The values in this table are calculated Poisson's ratios for 11 crystals that contain gallium, obtained with r2SCAN as implemented in the unnamed code. No calculation is needed for the mean atomic mass, which follows from the formula.

| crystal | structure | Poisson's ratio | mean atomic mass (u) |
|---|---|---|---|
| CaMgGaAgSe4 | I-4 | 0.3951 | 70 |
| GaInSe3 | P6_3/mmc | 0.3514 | 84 |
| YScGa2O6 | R3 | 0.3170 | 37 |
| ScGaO3 | R-3c | 0.2957 | 33 |
| GaIn3O6 | R-3 | 0.2916 | 51 |
| Ga2HgTe4 | I-42m | 0.2821 | 121 |
| MgGa2O4 | Imma | 0.2800 | 33 |
| GdGaO3 | R3c | 0.2787 | 55 |
| Sc3AlGaInN6 | Cm | 0.2468 | 36 |
| Al2Ga2As3P | Fmm2 | 0.2434 | 56 |
| Ga2SbAs | P-4m2 | 0.2339 | 84 |

The highest Poisson's ratio in the table belongs to CaMgGaAgSe4, at 0.3951, and the lowest to Ga2SbAs, at 0.2339. Here the Poisson's ratio shows no consistent relation to the mean atomic mass.